**Summary: change in volume per atom and distance to the site's neighbours of point defects in crystals that contain cadmium**

I calculated the change in volume per atom and distance to the site's neighbours of 10 point defects in crystals that contain cadmium with PBE, using the unnamed code, and the values are collected below.

```
crystal       crystal structure                      defect  change in volume (%)  mean distance to neighbours (Å)
Cd2Hg3Te3Se2                 Cm   P-doped, cell of 30 atoms                  -1.3                            2.524
MgZnCdO3                   P3m1  In-doped, cell of 24 atoms                   3.9                            2.223
CdPbTe2                    R-3m  Sb-doped, cell of 28 atoms                  -0.5                            3.116
CdHg4TeSe4                 Imm2  Zn-doped, cell of 30 atoms                  -1.7                            2.517
V2Cd2O7                    C2/m   F-doped, cell of 33 atoms                  -0.1                            1.971
Mg2ZnCdO4                    Cm  Ga-doped, cell of 32 atoms                  -1.0                            2.091
MgZn2Cd2S5                  R3m  Te-doped, cell of 40 atoms                   2.1                            2.658
CdHg3Te4                  P-43m                      25% As                  -6.1                            2.632
Cd2SeS                       Pm   P-doped, cell of 32 atoms                  -0.8                            2.536
ZnCd3Hg2Te6                P3m1                      25% In                   1.5                            2.953
```

Of all entries, Sb-doped CdPbTe2 shows the largest distance to the site's neighbours, at 3.116 Å, while the smallest distance to the site's neighbours belongs to F-doped V2Cd2O7, at 1.971 Å. The distance to the site's neighbours and the change in volume per atom do not appear to be related in any clear way here. Split by whether they contain oxygen, the crystals give mean distances to the site's neighbours of 2.095 Å (the 3 that do) and 2.705 Å (the rest).